### Calculated Young's modulus, longitudinal speed of sound, Poisson's ratio and mean nearest-neighbour distance of crystals of three elements

The table lists the calculated Young's modulus, longitudinal speed of sound, Poisson's ratio and mean nearest-neighbour distance of 7 crystals of three elements, obtained with PET-OMat-S in UPET.

| crystal | structure | Young's modulus (GPa) | longitudinal speed of sound (km/s) | Poisson's ratio | mean nearest-neighbour distance (Å) |
|---|---|---|---|---|---|
| MnCdSe2 | Cm | 35 | 3.6 | 0.37 | 2.5814 |
| CuAgSb2 | P-3m1 | 46 | 3.3 | 0.38 | 2.7476 |
| Zr4SiGe3 | Pmm2 | 124 | 5.3 | 0.30 | 2.7742 |
| Fe2Co3Ni3 | P-4m2 | 224 | 5.8 | 0.29 | 2.4800 |
| Al10WMo | P321 | 245 | 7.5 | 0.21 | 2.7571 |
| TiTaSi4 | P2/c | 281 | 6.9 | 0.21 | 2.5488 |
| NbAlC2 | P4/mmm | 407 | 9.1 | 0.22 | 2.1995 |

NbAlC2 has the highest Young's modulus in the table, at 407 GPa, and MnCdSe2 the lowest, at 35 GPa. A higher Young's modulus tends to go with a higher longitudinal speed of sound. The tendency does not hold for CuAgSb2 and MnCdSe2: the Young's modulus of CuAgSb2 is higher (46 GPa against 35 GPa), while its longitudinal speed of sound is lower (3.3 km/s against 3.6 km/s).